I calculated the density and mean nearest-neighbour distance of 8 crystals of space group Pa-3 with r2SCAN, using VASP, and collect the results in the table below. The mean atomic mass follows from the formula and does not depend on the calculations.

| crystal | density (g/cm³) | mean atomic mass (u) | mean nearest-neighbour distance (Å) |
|---|---|---|---|
| RhSe2 | 7.8 | 86.95 | 2.5137 |
| TiTe2 | 6.1 | 101.02 | 2.8784 |
| MgF2 | 3.5 | 20.77 | 2.0088 |
| VTe2 | 6.5 | 102.05 | 2.8166 |
| ZrTe2 | 6.3 | 115.47 | 2.9368 |
| CoAs2 | 7.4 | 69.59 | 2.3709 |
| PdS2 | 5.4 | 56.85 | 2.1883 |
| CoP2 | 5.1 | 40.29 | 2.2052 |

On the whole, the mean atomic mass rises with the mean nearest-neighbour distance: where the mean nearest-neighbour distance is larger, the mean atomic mass is mostly higher too. An exception is TiTe2: its mean nearest-neighbour distance of 2.8784 Å is larger than that of VTe2 (2.8166 Å), but its mean atomic mass is lower, 101.02 u compared with 102.05 u. The calculated mean nearest-neighbour distance is smallest for MgF2, with 2.0088 Å, and largest for ZrTe2, with 2.9368 Å.